## Calculated minimum optical phonon frequency, longitudinal speed of sound, bulk modulus and volume per atom for crystals that contain tin

This memo covers 12 crystals that contain tin. For each one the table gives minimum optical phonon frequency, longitudinal speed of sound, bulk modulus and volume per atom, as calculated with SevenNet-l3i5 in SevenNet 0.13.0.

| crystal | structure | min. optical phonon at Γ (cm⁻¹) | longitudinal speed of sound (km/s) | bulk modulus (GPa) | volume per atom (Å³) |
|---|---|---|---|---|---|
| CaHf2SnO6 | P4/mmm | −153.02 | 6.2 | 166.5 | 14.01 |
| KScSn2O6 | Amm2 | 27.78 | 6.0 | 119.2 | 13.74 |
| Th5Sn3 | P6_3/mcm | 39.03 | 3.0 | 65.8 | 31.09 |
| Si2Ge3Sn2C | Cmm2 | 54.26 | 4.6 | 68.9 | 21.97 |
| Zn3Sn2O5 | Imm2 | 44.52 | 3.9 | 72.5 | 15.03 |
| Mg2SiSnO6 | Cm | 63.72 | 6.0 | 84.9 | 12.12 |
| La3SnO | Pm-3m | 15.10 | 3.4 | 61.4 | 26.05 |
| Ba2SrSn3O9 | Cmmm | 43.28 | 6.2 | 140.0 | 14.42 |
| SnPbTeO2 | I4mm | 29.10 | 2.8 | 43.6 | 19.96 |
| Ni2AgSn2 | P3m1 | 77.52 | 3.9 | 99.1 | 17.40 |
| Ga2Co3Sn2 | Cm | 79.46 | 4.7 | 124.0 | 16.28 |
| Mg2SnS3 | Immm | 43.16 | 5.2 | 59.3 | 20.23 |

In most cases a higher longitudinal speed of sound goes along with a higher bulk modulus. Compare Mg2SnS3 with Zn3Sn2O5: Mg2SnS3 has the higher longitudinal speed of sound, 5.2 km/s against 3.9 km/s, and still its bulk modulus is lower, 59.3 GPa against 72.5 GPa. Of all the crystals listed, CaHf2SnO6 has the highest bulk modulus (166.5 GPa) and SnPbTeO2 the lowest (43.6 GPa).

The phonon table follows the usual convention of writing imaginary frequencies as negative numbers. Any such entry means this form of the structure is not stable.